**Band gap and effective hole mass of crystals of space group I-4**

Calculations with TASK in VASP gave the band gap and effective hole mass of 10 crystals of space group I-4, which are collected in the table. Before these calculations, the structures were relaxed with r2SCAN, which is not the method used here. Unlike the other columns, the mean atomic mass was not calculated but derived from the formula.

| crystal | band gap (eV) | hole mass (mₑ) | mean atomic mass (u) |
|---|---|---|---|
| YV2InO8 | 2.9 | 2.5 | 36.1 |
| LuYV2O8 | 3.4 | 2.3 | 41.1 |
| YV2GaO8 | 2.7 | 1.9 | 32.4 |
| BaCaW2S8 | 1.9 | 1.5 | 66.8 |
| HfSnS4 | 2.4 | 1.4 | 70.9 |
| TiSnS4 | 1.6 | 1.1 | 49.1 |
| MgCdSi2P4 | 2.2 | 0.4 | 39.6 |
| Cd2SiGeP4 | 2.0 | 0.3 | 56.2 |
| TlCu2BSe4 | 0.4 | 0.2 | 82.3 |
| Cd2SiGeAs4 | 1.1 | 0.2 | 78.2 |

The 3 crystals that contain yttrium have a mean effective hole mass of 2.2 mₑ. The others have a mean of 0.7 mₑ. The data show that a larger band gap is usually found alongside a larger effective hole mass.

Compared with MgCdSi2P4, BaCaW2S8 has a larger effective hole mass, 1.5 mₑ against 0.4 mₑ. Its band gap, however, is smaller: 1.9 eV against 2.2 eV. A further exception concerns TiSnS4 and Cd2SiGeP4. TiSnS4 has the larger effective hole mass of the two (1.1 mₑ against 0.3 mₑ), yet its band gap is smaller than that of Cd2SiGeP4 (1.6 eV against 2.0 eV).